Change in volume per atom and distance to the site's neighbours: values for point defects in crystals that contain oxygen

Calculations with PET-OMat-S in UPET supplied the change in volume per atom and distance to the site's neighbours shown below for 15 point defects in crystals that contain oxygen.

| crystal | crystal structure | defect | change in volume (%) | mean distance to neighbours (Å) |
|---|---|---|---|---|
| Ba6Ni5O15 | R32 | Au-doped, cell of 26 atoms | 4.49 | 2.037 |
| SrTiO3 | cubic perovskite | Fe-doped, cell of 40 atoms | -0.26 | 1.986 |
| ZrTiPb2O6 | P4mm | 4.17% N | 1.37 | 1.793 |
| Ga3InCu4O8 | P2/m | Zn-doped, cell of 32 atoms | 0.90 | 1.903 |
| In2SiGeO7 | Cm | Hf-doped, cell of 44 atoms | 0.04 | 2.099 |
| Ba3V2O8 | R-3m | Zr-doped, cell of 26 atoms | 3.99 | 1.961 |
| LaAlO3 | R-3c | Ni-doped, cell of 70 atoms | 0.93 | 2.032 |
| Ca3GeO | Imma | Bi-doped, cell of 30 atoms | 1.61 | 3.445 |
| ZnO | I4/mmm | 25% Fe, −0.8% biaxial strain in the (001) plane | 0.86 | 2.178 |
| BaCu2O2 | I4_1/amd | Zn-doped, cell of 30 atoms | 1.37 | 1.829 |
| Sr2TaAlO6 | Fm-3m | Ga-doped, cell of 40 atoms | 1.21 | 1.975 |
| Mg3Ti2O7 | Cmc2_1 | 25% V | -0.51 | 1.963 |
| LaPO4 | I4_1/amd | N-doped, cell of 36 atoms | 0.56 | 1.621 |
| MgCO3 | R-3c | 25% B | 1.40 | 1.371 |
| MgZnSiO4 | Imma | B-doped, cell of 56 atoms | 0.45 | 1.871 |

The values give no sign of a systematic link between the change in volume per atom and the distance to the site's neighbours. Averaged over the 3 crystals that contain barium, the change in volume per atom is 3.28 %. The remaining crystals average 0.71 %.